Computed elastic constant C44, elastic constant C12 and longitudinal speed of sound of selected crystals that contain titanium

This table holds calculated elastic constant C44, elastic constant C12 and longitudinal speed of sound for 9 crystals that contain titanium. The calculations were done in LAMMPS at the EAM level.

```
crystal            C44 (GPa)  C12 (GPa)  longitudinal speed of sound (km/s)
TiTaMo2 (Heusler)     100.63      158.7                                 5.5
TiTaFe2 (Heusler)      92.93      149.0                                 4.9
Ti3Co4 (I4/mmm)        90.88      129.4                                 5.5
Ti2Co3Ag (R-3m)        45.02      121.6                                 5.4
TiAu8 (I4/mmm)         41.09      119.5                                 3.3
TiCu4W (F-43m)         77.88      119.2                                 4.9
Ti2CuAg (P3m1)         32.57       93.1                                 4.7
TiAl2Ag (R3m)          20.21       71.1                                 4.8
Ti2Al3 (R-3m)          16.98       59.2                                 5.3
```

If one sorts the crystals by elastic constant C12, the elastic constant C44 mostly increases along with it: a higher elastic constant C12 tends to come with a higher elastic constant C44. Compare Ti2Co3Ag with TiCu4W. The elastic constant C12 of Ti2Co3Ag is higher (121.6 GPa against 119.2 GPa), while its elastic constant C44 is lower (45.02 GPa against 77.88 GPa), contrary to the tendency. TiAu8 and TiCu4W have nearly the same elastic constant C12 (119.5 GPa and 119.2 GPa) but clearly different elastic constant C44 (41.09 GPa and 77.88 GPa). The highest elastic constant C12 in the table belongs to TiTaMo2, at 158.7 GPa. The lowest belongs to Ti2Al3, at 59.2 GPa.